Density of states near the Fermi level and work function of single layers

The density of states near the Fermi level and work function given here for 8 single layers are calculated values (r2SCAN+rVV10, VASP). Atomic positions and cell parameters were taken from earlier relaxations with r2SCAN+D3(BJ).

| crystal | DOS within 0.2 eV of the Fermi level (states/eV per atom) | work function (eV) |
|---|---|---|
| YCl | 1.8 | 4.67 |
| IrO2 | 0.8 | 6.67 |
| VTe2 | 0.6 | 4.99 |
| TiBrO | 0.5 | 4.83 |
| HfWSe4 | 0.5 | 5.80 |
| HfTaTe4 | 0.5 | 4.55 |
| TiTe2 | 0.4 | 4.95 |
| W2N3 | 0.4 | 7.23 |

In this set of crystals, the work function does not follow the density of states near the Fermi level in any clear way.